Calculated maximum shift of a host atom and defect formation energy across copper interstitials

This table gives the maximum shift of a host atom and defect formation energy of 10 copper interstitials. Every value was computed with PBE using VASP.

| crystal | crystal structure | defect | max. shift of a host atom (Å) | defect formation energy (eV) |
|---|---|---|---|---|
| RbCu4S3 | P4/mmm | Cu interstitial, cell of 33 atoms | 2.03 | 0.706 |
| HgCdTe2 | P1 | Cu interstitial, cell of 25 atoms | 0.61 | 0.762 |
| Mg3Sb2 | P-3m1 | Cu interstitial, cell of 31 atoms | 0.43 | 0.765 |
| TaNbO5 | Pmm2 | Cu interstitial, cell of 29 atoms | 0.40 | 1.757 |
| LaTaO4 | P2_1/c | Cu interstitial, cell of 25 atoms | 0.19 | 3.498 |
| Al5GaAs6 | Pmm2 | Cu interstitial, cell of 25 atoms | 0.16 | 1.822 |
| MgZn3S4 | P3m1 | Cu interstitial, cell of 33 atoms | 0.13 | 2.781 |
| GeSiC2 | R3m | Cu interstitial, cell of 29 atoms | 0.13 | 4.385 |
| SiC | P6_3mc | Cu interstitial, +3.6% biaxial strain in the (0001) plane, cell of 33 atoms | 0.12 | 5.167 |
| ZnS | zinc blende | Cu interstitial, cell of 33 atoms | 0.09 | 2.916 |

Values of defect formation energy range from 0.706 eV for the Cu interstitial in RbCu4S3 up to 5.167 eV for the Cu interstitial in SiC. As a rule, though not always, the entries with a larger maximum shift of a host atom show a lower defect formation energy. For the Cu interstitial in LaTaO4 (maximum shift of a host atom 0.19 Å, defect formation energy 3.498 eV) and the Cu interstitial in MgZn3S4 (maximum shift of a host atom 0.13 Å, defect formation energy 2.781 eV), the tendency fails: the larger maximum shift of a host atom belongs to the Cu interstitial in LaTaO4, yet its defect formation energy is higher. The comparison of the Cu interstitial in GeSiC2 with the Cu interstitial in ZnS runs against the tendency too: maximum shift of a host atom is 0.13 Å for the Cu interstitial in GeSiC2 and 0.09 Å for the Cu interstitial in ZnS, so the Cu interstitial in GeSiC2 has the larger maximum shift of a host atom, but defect formation energy is 4.385 eV for the Cu interstitial in GeSiC2 and 2.916 eV for the Cu interstitial in ZnS, which makes it higher for the Cu interstitial in GeSiC2. Each defect is neutral, and its energy assumes atoms exchanged with the pure elements.